The table lists the Young's modulus, mean nearest-neighbour distance, density and Debye temperature of 13 crystals of space group I4_1md, calculated with r2SCAN in the unnamed plane-wave code.

| crystal | Young's modulus (GPa) | mean nearest-neighbour distance (Å) | density (g/cm³) | elastic Debye temperature (K) |
|---|---|---|---|---|
| LaAlGe | 124.8 | 2.740 | 5.601 | 346.65 |
| IrRuO4 | 288.2 | 1.947 | 9.418 | 516.40 |
| LaIrGe | 76.9 | 2.668 | 9.838 | 199.31 |
| TiMoN | 265.7 | 2.062 | 7.300 | 543.25 |
| NbN | 589.2 | 2.219 | 8.166 | 812.68 |
| WMoC | 469.7 | 2.075 | 13.136 | 541.40 |
| Au2BrCl | 6.3 | 2.341 | 7.671 | 60.03 |
| HfTiO4 | 281.4 | 1.970 | 7.000 | 580.81 |
| TiMoC | 197.5 | 2.039 | 6.686 | 473.43 |
| NbP | 287.5 | 2.540 | 6.439 | 553.82 |
| HfGeO4 | 279.5 | 1.909 | 7.939 | 551.55 |
| TaN | 648.5 | 2.215 | 15.023 | 631.36 |
| TiWN | 348.8 | 2.092 | 11.439 | 500.17 |

The Young's modulus is highest for TaN, with 648.5 GPa, and lowest for Au2BrCl, with 6.3 GPa. Crystals with a higher Debye temperature generally have a higher Young's modulus as well. HfTiO4 has a higher Debye temperature than WMoC (580.81 K against 541.40 K), yet its Young's modulus is lower, at 281.4 GPa against 469.7 GPa. The 4 crystals that contain nitrogen have a mean Young's modulus of 463.1 GPa. For the others, the mean is 223.5 GPa.